**Calculated density and basal-plane phonon-limited resistivity at 300 K of crystals that contain molybdenum**

The table below lists the density and basal-plane phonon-limited resistivity at 300 K of 18 crystals that contain molybdenum, as calculated with r2SCAN in the unnamed code.

```
crystal    structure  density (g/cm³)  basal-plane phonon-limited resistivity at 300 K (μΩ cm)
MoSi2         I4/mmm              6.3                                                     16.4
V3MoN4         P-6m2              7.1                                                     12.0
WMo           P4/nmm             14.7                                                      6.4
WMoSiGe         P3m1             10.3                                                     25.3
NbMo2         P4/mmm              9.7                                                      4.7
VMo2          I4/mmm              9.1                                                      4.7
MoSb         WC type              9.2                                                     23.6
W3Mo2C5        P-6m2             12.8                                                     10.2
TaWMoP3           R3             10.3                                                     21.9
Al2W3Mo3         R32             12.2                                                     25.8
Al5Mo           R-3c              4.2                                                     20.6
Mo2AsP         P-6m2              8.1                                                     15.6
HfMoCO          P3m1             11.0                                                     52.2
TaRh6Mo        P-6m2             13.1                                                     14.6
Ru3Mo     Cu3Au type             11.8                                                     11.6
TiMoC2         P-3m1              6.5                                                     62.7
TaMoN            R3m             12.7                                                     50.9
TaW5Mo2       I4/mmm             16.7                                                      4.7
```

For W3Mo2C5 and TaMoN, the densities agree closely (12.8 g/cm³ and 12.7 g/cm³), while the basal-plane phonon-limited resistivity at 300 K is 10.2 μΩ cm for the first and 50.9 μΩ cm for the second. Within this set, the basal-plane phonon-limited resistivity at 300 K cannot be inferred from the density in any clear way. The mean basal-plane phonon-limited resistivity at 300 K is 41.7 μΩ cm among the 3 crystals that contain carbon and 17.3 μΩ cm among those that do not.